The band gaps below are computed values. We got them with LDA+U in VASP, for 9 crystals of three elements. Before these runs, the structures had already been relaxed, using r2SCAN. The mean atomic mass is here for reference. It's fixed by the formula, not computed.

| crystal | structure | band gap (eV) | mean atomic mass (u) |
|---|---|---|---|
| SrCoF6 | R-3m | 0.76 | 33 |
| CaZnO2 | R-3m | 2.61 | 34 |
| BaCoF6 | R-3m | 0.93 | 39 |
| TiWO5 | I4mm | 0.77 | 45 |
| Cu2SnO3 | Imm2 | 0.00 | 49 |
| CdRh2O4 | spinel | 0.67 | 55 |
| CuInS2 | I-42d | 0.57 | 61 |
| TaCuN2 | R-3m | 0.66 | 68 |
| Cu2SnTe3 | Imm2 | 0.00 | 105 |

- The band gap and the mean atomic mass mostly pull in opposite directions. The crystals with the larger band gap tend to have the lower mean atomic mass.
- Here's an exception. The band gap of TaCuN2, 0.66 eV, is larger than the 0.00 eV of Cu2SnO3. Even so, the mean atomic mass of TaCuN2 is higher: 68 u, where Cu2SnO3 has 49 u.
- Split the table. The 4 crystals that contain copper have a mean band gap of 0.31 eV. The others have 1.15 eV.